# Crystals of space group I4/mcm: calculated transverse speed of sound, Young's modulus and elastic constant C33

Using UPET with PET-OMAD-S, we calculated the transverse speed of sound, Young's modulus and elastic constant C33 of 16 crystals of space group I4/mcm, and the results are collected in the table. Only the formula is needed for the mean atomic mass, so it is not a result of the calculations.

| crystal | transverse speed of sound (km/s) | Young's modulus (GPa) | C33 (GPa) | mean atomic mass (u) |
|---|---|---|---|---|
| Cr2B | 5.0 | 423 | 433 | 38.27 |
| Ni2B | 3.5 | 273 | 386 | 42.73 |
| TaV4Si3 | 3.8 | 267 | 313 | 58.62 |
| Ta2Be | 2.6 | 249 | 258 | 123.64 |
| HfV4Si3 | 3.7 | 246 | 280 | 58.31 |
| Ta2Si | 2.6 | 236 | 264 | 129.99 |
| Nb5Sn3 | 3.0 | 206 | 232 | 102.58 |
| Hf2Si | 2.6 | 192 | 203 | 128.35 |
| BaZrO3 | 3.4 | 190 | 300 | 55.31 |
| Ta2Co | 2.1 | 189 | 306 | 140.28 |
| GaPt3 | 1.9 | 176 | 298 | 163.74 |
| Mg5Ge3H | 2.8 | 74 | 86 | 37.82 |
| NaHF2 | 2.7 | 49 | 60 | 15.50 |
| InTlTe2 | 1.3 | 33 | 54 | 143.60 |
| KBrF4 | 1.8 | 25 | 36 | 32.50 |
| RbInTe2 | 1.3 | 23 | 43 | 113.87 |

Values of Young's modulus range from 23 GPa for RbInTe2 up to 423 GPa for Cr2B. Crystals with a higher elastic constant C33 mostly have a higher Young's modulus as well, though not without exceptions. Consider Ta2Co and Ta2Be. Although the elastic constant C33 of Ta2Co is higher (306 GPa against 258 GPa), its Young's modulus is lower: 189 GPa against 249 GPa.